The table gives the change in volume per atom, substitution energy and distance to the site's neighbours of 13 germanium-doped crystals, all of which I computed at the PBE level using VASP 6.6.1.

```
crystal     crystal structure                                                                  defect  change in volume (%)  substitution energy (eV)  mean distance to neighbours (Å)
AlBSb2                    R3m                                              Ge-doped, cell of 28 atoms                   3.7                    −0.985                             2.78
TiTa2C3                  C2/m  Ge-doped, −0.75% biaxial strain in the (11-20) plane, cell of 24 atoms                   3.0                     4.830                             2.43
Cu2HgSiSe4                I-4                                              Ge-doped, cell of 32 atoms                   0.9                     0.281                             2.46
Si5SnC6                  P31m                                              Ge-doped, cell of 36 atoms                   0.8                     1.192                             2.00
MoSiAs                 P4/nmm                                              Ge-doped, cell of 24 atoms                   0.7                     0.604                             2.58
GaB2P3                  I-4m2                                              Ge-doped, cell of 30 atoms                   0.6                     1.172                             2.09
TiTaSi2                  Immm                                              Ge-doped, cell of 32 atoms                   0.6                     0.260                             2.86
AlGa2SbP2                P3m1                                              Ge-doped, cell of 24 atoms                   0.3                     0.987                             2.44
AlNi                     R-3m                                              Ge-doped, cell of 32 atoms                   0.1                     0.509                             2.62
TaAs                   I4_1md                                              Ge-doped, cell of 36 atoms                   0.0                     0.785                             2.64
AlSb              zinc blende                                              Ge-doped, cell of 32 atoms                  −1.4                     0.763                             2.50
Ga3SbAs2                 P3m1                                              Ge-doped, cell of 36 atoms                  −1.4                     0.319                             2.45
SiPb                 wurtzite                                              Ge-doped, cell of 36 atoms                  −1.9                    −0.546                             2.49
```

Ge-doped TiTa2C3 shows the highest substitution energy in the table, 4.830 eV, while Ge-doped AlBSb2 shows the lowest, −0.985 eV. A higher substitution energy mostly goes along with a smaller distance to the site's neighbours in this set. Compare Ge-doped TaAs and Ge-doped Cu2HgSiSe4. The substitution energy of Ge-doped TaAs is higher (0.785 eV against 0.281 eV), but its distance to the site's neighbours is larger (2.64 Å against 2.46 Å), contrary to the tendency. The 3 crystals that contain tantalum have a mean substitution energy of 1.958 eV, against 0.430 eV for the rest. Defect energies are given for neutral defects, with atoms exchanged with the pure elements.